The table gives calculated values for 11 crystals of space group C2. It shows the bulk modulus and volume per atom. We used PET-OMat-S in UPET for all of them.

```
crystal        bulk modulus (GPa)  volume per atom (Å³)
Cd4Bi6ICl                    14.9                  37.4
ZnHg2Te3                     15.6                  31.8
Ga3InHg2Se8                  29.4                  28.2
Mg4Hg2Te4SeS                 37.6                  32.1
In2CuAuSn6                   47.5                  25.3
Ti3GeO8                      92.2                  24.0
Zr2HfTiSi4Ge4               117.8                  16.9
ZrTi2NbSi6Ge2               132.2                  15.5
Sc4AlInN6                   194.1                  11.3
TaNbP2                      197.3                  16.0
Si3Ge2SnN8                  200.4                  11.3
```

The volume per atom and the bulk modulus tend to move in opposite directions. A crystal with a larger volume per atom usually has a lower bulk modulus. Compare Mg4Hg2Te4SeS with ZnHg2Te3. The volume per atom is larger for Mg4Hg2Te4SeS (32.1 Å³) than for ZnHg2Te3 (31.8 Å³). But the bulk modulus of Mg4Hg2Te4SeS (37.6 GPa) is higher than that of ZnHg2Te3 (15.6 GPa).